**Results for chlorine-doped crystals: substitution energy and maximum gap near the Fermi level**

Here we turn to 16 chlorine-doped crystals. Their substitution energy and maximum gap near the Fermi level, as listed in the table, come from calculations with PBEsol performed in GPAW.

| crystal | crystal structure | defect | substitution energy (eV) | max. gap near the Fermi level (eV) |
|---|---|---|---|---|
| MoAsBr | – | Cl-doped, sheet, cell of 36 atoms | −0.59 | 0.7 |
| Ga7Te10 | R32 | Cl-doped, cell of 34 atoms | −0.37 | 0.7 |
| NaInS2 | R-3m | Cl-doped, cell of 28 atoms | −0.03 | 1.8 |
| As2S3 | – | Cl-doped, sheet, cell of 20 atoms | 0.02 | 1.0 |
| MgZnCd3Te5 | R3m | Cl-doped, cell of 30 atoms | 0.08 | 0.7 |
| ZnCdSeS | P3m1 | Cl-doped, cell of 36 atoms | 0.32 | 0.7 |
| ZnCd3TeSe3 | P3m1 | Cl-doped, cell of 32 atoms | 0.40 | 0.6 |
| Pt3Se4S2 | – | Cl-doped, sheet, cell of 27 atoms | 0.44 | 0.9 |
| Mg4TeSe3 | P-43m | Cl-doped, cell of 32 atoms | 0.84 | 1.8 |
| SrBi2O6 | P-31m | Cl-doped, cell of 27 atoms | 0.87 | 1.0 |
| MgZnSeS | P3m1 | Cl-doped, cell of 36 atoms | 1.14 | 1.9 |
| BeSe | zinc blende | Cl-doped, cell of 54 atoms | 1.57 | 2.5 |
| Ba2ZrHfO6 | P4/mmm | Cl-doped, cell of 30 atoms | 4.42 | 3.1 |
| MgZnO2 | R-3m | Cl-doped, +2.4% biaxial strain in the (0001) plane, cell of 28 atoms | 4.52 | 2.3 |
| SiC | wurtzite | Cl-doped, cell of 36 atoms | 6.04 | 1.7 |
| Al2O3 | R-3c | Cl-doped, cell of 40 atoms | 9.01 | 5.3 |

Broadly speaking, substitution energy and maximum gap near the Fermi level move together: the crystals whose substitution energy is higher mostly show a larger maximum gap near the Fermi level. The tendency is not without exceptions. Thus Cl-doped Pt3Se4S2 has a higher substitution energy than Cl-doped NaInS2 (0.44 eV against −0.03 eV), yet its maximum gap near the Fermi level is smaller: 0.9 eV compared with 1.8 eV. A mean maximum gap near the Fermi level of 2.9 eV holds for the 4 crystals that contain oxygen, and one of 1.2 eV for all other entries.

Defect energies in this section are for neutral defects, with atoms exchanged with the pure elements.